For 16 crystals that contain silicon I have computed the band gaps with G0W0@PBE, using VASP. The results are collected in the table below. The atomic positions and cell shapes are those obtained by an earlier relaxation with PBE. The mean atomic mass in the table is not a result of the calculations. It follows directly from the chemical formula.

```
crystal	structure	mean atomic mass (u)	band gap (eV)
SiC7	P-43m	14.0	3.80
SiC3	P-4m2	16.0	2.22
SiC2	P3m1	17.4	2.18
SiO2	P3_221	20.0	8.70
MgSiN2	R3m	20.1	3.01
SiGeN2O	Cm	28.9	5.34
Si2GeSnO8	P1	31.3	5.85
Si3Sn2C5	P3m1	38.2	1.65
SiGeSn2O8	Cmm2	38.8	2.71
HfTiSi2C4	P3m1	41.3	1.50
Si3PbC4	P3m1	42.4	1.26
SiSnC2	I-42d	42.7	1.89
HfSiGe2N4O2	P1	44.0	4.64
HfSiO4	I-4m2	45.1	6.07
Hf2SiSnO8	I-4m2	52.6	5.16
SiSe2	I-42d	62.0	3.62
```

Of the crystals in the table, SiO2 has the largest band gap, 8.70 eV, and Si3PbC4 the smallest, 1.26 eV. The mean atomic mass gives little indication of the band gap here. The two do not appear to be related in any clear way. I find SiO2 and MgSiN2 almost equal in mean atomic mass (20.0 u and 20.1 u), yet far apart in band gap (8.70 eV and 3.01 eV).